## Maximum atomic spin moment and maximum gap near the Fermi level for hafnium-doped crystals

Listed are 8 hafnium-doped crystals with their maximum atomic spin moment and maximum gap near the Fermi level, all computed at the HSE06 level in VASP 6.6.1. Before these calculations, each structure was relaxed with r2SCAN.

```
crystal    crystal structure                      defect  max. spin moment of an atom (μB)  max. gap near the Fermi level (eV)
MgO                rock salt  Hf-doped, cell of 54 atoms                             1.196                                5.91
ZnS                 wurtzite  Hf-doped, cell of 36 atoms                             1.104                                3.13
ZnTe             zinc blende  Hf-doped, cell of 32 atoms                             1.091                                1.61
NbAlO4                  C2/m  Hf-doped, cell of 36 atoms                             0.692                                3.07
Y2Si2O7                 C2/m  Hf-doped, cell of 33 atoms                             0.595                                5.30
NaScSe2O6               Pnma  Hf-doped, cell of 40 atoms                             0.284                                3.39
Ba3Nb2O8                R-3m  Hf-doped, cell of 26 atoms                             0.230                                5.05
LaNbO4                I4_1/a  Hf-doped, cell of 48 atoms                             0.133                                5.24
```

The maximum atomic spin moment shows no clear dependence on the maximum gap near the Fermi level in these data. With almost equal maximum gap near the Fermi level, 5.30 eV for Hf-doped Y2Si2O7 and 5.24 eV for Hf-doped LaNbO4, the two differ clearly in maximum atomic spin moment: 0.595 μB against 0.133 μB.